Point defects in crystals that contain germanium: maximum gap near the Fermi level and maximum atomic spin moment

The table below lists the maximum gap near the Fermi level and maximum atomic spin moment of 10 point defects in crystals that contain germanium, all calculated with r2SCAN in GPAW 26.7.0.

```json
[
  {"crystal": "Ge3N4", "crystal structure": "P31c", "defect": "N vacancy (site 2 of 4), cell of 27 atoms", "max. gap near the Fermi level (eV)": 1.545, "max. spin moment of an atom (μB)": 0.1},
  {"crystal": "Li2GePbS4", "crystal structure": "I-42m", "defect": "Sb-doped, cell of 32 atoms", "max. gap near the Fermi level (eV)": 1.407, "max. spin moment of an atom (μB)": 0.1},
  {"crystal": "SiGe3O8", "crystal structure": "C2", "defect": "Al-doped, cell of 24 atoms", "max. gap near the Fermi level (eV)": 4.413, "max. spin moment of an atom (μB)": 0.2},
  {"crystal": "Si5GeN8", "crystal structure": "I-4", "defect": "N vacancy (next to 3 Si), cell of 27 atoms", "max. gap near the Fermi level (eV)": 1.280, "max. spin moment of an atom (μB)": 0.2},
  {"crystal": "Si3Ge3N8", "crystal structure": "Pm", "defect": "C-doped, cell of 28 atoms", "max. gap near the Fermi level (eV)": 2.154, "max. spin moment of an atom (μB)": 0.2},
  {"crystal": "SiGe2Sn3N8", "crystal structure": "Pm", "defect": "12.5% C", "max. gap near the Fermi level (eV)": 0.622, "max. spin moment of an atom (μB)": 0.3},
  {"crystal": "Si2GeSnO8", "crystal structure": "Cmm2", "defect": "Si vacancy (site 1 of 2), cell of 23 atoms", "max. gap near the Fermi level (eV)": 3.186, "max. spin moment of an atom (μB)": 0.4},
  {"crystal": "SiGeO4", "crystal structure": "Pnc2", "defect": "Si vacancy, cell of 23 atoms", "max. gap near the Fermi level (eV)": 3.214, "max. spin moment of an atom (μB)": 0.4},
  {"crystal": "TiGeO4", "crystal structure": "P-42_1m", "defect": "Nb-doped, cell of 24 atoms", "max. gap near the Fermi level (eV)": 1.752, "max. spin moment of an atom (μB)": 0.5},
  {"crystal": "GeSn3O8", "crystal structure": "R-3", "defect": "Sn vacancy, cell of 23 atoms", "max. gap near the Fermi level (eV)": 0.781, "max. spin moment of an atom (μB)": 0.5}
]
```

Of all the crystals here, SiGe2Sn3N8 with 12.5% C has the smallest maximum gap near the Fermi level, 0.622 eV, and Al-doped SiGe3O8 the largest, 4.413 eV. There is no clear trend linking maximum atomic spin moment to maximum gap near the Fermi level among these crystals. 5 of the crystals contain oxygen. Their maximum gap near the Fermi level averages 2.669 eV, while the others come to 1.402 eV.